**Point defects in crystals that contain palladium: change in volume per atom and distance to the site's neighbours**

In this experiment the change in volume per atom and distance to the site's neighbours of 8 point defects in crystals that contain palladium were computed with PBEsol, and VASP was used for all runs. The table collects the results.

```
crystal,crystal structure,defect,change in volume (%),mean distance to neighbours (Å)
Ni2Pd,CdI2 type,25% Co,-3.32,2.55
TiPdSi2,P2_1/m,12.5% Nb,0.17,2.64
Pd2SiGe,Pmc2_1,12.5% Bi,2.64,2.78
PdTe2,Pa-3,"Co-doped, cell of 24 atoms",-1.91,2.55
NaLiPd6,C2/m,"4.17% Pt, +2% biaxial strain in the (001) plane",0.13,2.74
HfPdSi,Pnma,25% As,1.20,2.68
Pd,fcc,12.5% Ag,1.59,2.75
LuPd3,Cu3Au type,12.5% Ti,-1.38,2.76
```

Crystals with a larger change in volume per atom tend to have a larger distance to the site's neighbours as well. The change in volume per atom of HfPdSi with 25% As is larger than that of LuPd3 with 12.5% Ti, 1.20 % compared with -1.38 %, and still its distance to the site's neighbours is smaller: 2.68 Å for HfPdSi with 25% As, 2.76 Å for LuPd3 with 12.5% Ti. Of all crystals in the table, Pd2SiGe with 12.5% Bi has the largest change in volume per atom, at 2.64 %, and Ni2Pd with 25% Co the smallest, at -3.32 %.